The following table holds 13 sheets that contain chlorine together with their energy above the bulk and layer spacing, all calculated by me with MACE-MPA-0+D3(BJ) in MACE.

| crystal | form | energy above the bulk (J/m²) | layer spacing (Å) |
|---|---|---|---|
| PdPtCl4 | 2 layers | 0.535 | 4.9331 |
| LiBiBr2Cl2 | 2 layers | 0.197 | 4.9849 |
| CdCl2 | 4 layers | 0.210 | 5.7845 |
| MgCl2 | 4 layers | 0.205 | 5.8377 |
| CdBiClO2 | 2 layers | 0.933 | 5.9204 |
| Ag4I2BrCl | 2 layers | 0.302 | 5.9910 |
| BeCl2 | 4 layers | 0.242 | 6.0540 |
| Cd3HgBr3Cl5 | 2 layers | 0.190 | 6.0748 |
| YCl3 | 2 layers | 0.148 | 6.1042 |
| BiClO | 2 layers | 0.374 | 7.2623 |
| Bi4BrCl3O4 | 2 layers | 0.346 | 7.4241 |
| Hf2BrN2Cl | 2 layers | 0.300 | 9.4072 |
| NaNbCl6 | 2 layers | 0.268 | 9.4841 |

I looked for a connection between the layer spacing and the energy above the bulk but see none that is clear. Although MgCl2 and CdBiClO2 have nearly equal layer spacings, 5.8377 Å and 5.9204 Å, their energies above the bulk of 0.205 J/m² and 0.933 J/m² are clearly different. The layer spacing ranges from 4.9331 Å for PdPtCl4 up to 9.4841 Å for NaNbCl6.